Below are 9 crystals of two elements. Their Fermi velocities come from LDA calculations run in VASP 6.6.1. Structural relaxation was done first, with PBEsol, and the calculations here were run on the resulting structures. The mean atomic mass is read off the formula, so it does not depend on the calculations.

| crystal | structure | mean Fermi velocity (×10⁵ m/s) | mean atomic mass (u) |
|---|---|---|---|
| AlFe | CsCl type | 3.172 | 41.41 |
| CoNi | WC type | 2.975 | 58.81 |
| Co2Rh | Immm | 2.519 | 73.59 |
| Zr3Al | Cu3Au type | 3.411 | 75.16 |
| AgRu | P4/mmm | 3.726 | 104.47 |
| Re3N | P-6m2 | 6.049 | 143.16 |
| AuSn2 | fluorite | 9.626 | 144.80 |
| In2Bi | P-6m2 | 10.020 | 146.21 |
| VIr3 | I4/mmm | 4.181 | 156.90 |

On the whole, the mean atomic mass rises with the Fermi velocity: where the Fermi velocity is higher, the mean atomic mass tends to be higher too. One case against the tendency: AlFe has a Fermi velocity of 3.172 ×10⁵ m/s and Co2Rh one of 2.519 ×10⁵ m/s, but the mean atomic mass of AlFe (41.41 u) is lower than that of Co2Rh (73.59 u). The highest Fermi velocity in the set belongs to In2Bi at 10.020 ×10⁵ m/s, the lowest to Co2Rh at 2.519 ×10⁵ m/s.